Computed elastic constant C12, density, elastic constant C13 and elastic constant C33: crystals that contain palladium

The table lists elastic constant C12, density, elastic constant C13 and elastic constant C33 for 10 crystals that contain palladium, calculated with PET-OMAD-S in UPET 0.3.1.

```
crystal,C12 (GPa),density (g/cm³),C13 (GPa),C33 (GPa)
PdWGe (P4/nmm),200.63,12.78,128,340.2
TaPd (P4/mmm),98.78,15.16,131,333.2
VPdGe (P4/nmm),187.72,8.84,107,317.8
TiPdGe (P4/nmm),141.36,8.14,96,281.3
K2PdC2 (P-3m1),17.59,2.96,11,267.0
Hf3Pd5 (P4/mmm),163.89,13.17,117,261.0
Ag9Pd5 (P3m1),117.07,11.25,88,223.6
Li4Al2CdPd (R3m),35.62,4.14,23,119.6
AuPd2Te6 (P-31m),50.25,8.93,58,87.3
BaCaPd4Bi4 (I4/mmm),44.12,9.40,54,85.6
```

Broadly, a crystal with a higher elastic constant C13 also has a higher elastic constant C33. One case against the tendency is AuPd2Te6 versus K2PdC2: elastic constant C13 58 GPa against 11 GPa, but elastic constant C33 87.3 GPa against 267.0 GPa, so the elastic constant C33 of AuPd2Te6 is lower. With 340.2 GPa, PdWGe tops the table in elastic constant C33. At the bottom is BaCaPd4Bi4, with 85.6 GPa. Crystals that contain germanium (3 in all) average 313.1 GPa in elastic constant C33, against 196.8 GPa for the remaining ones.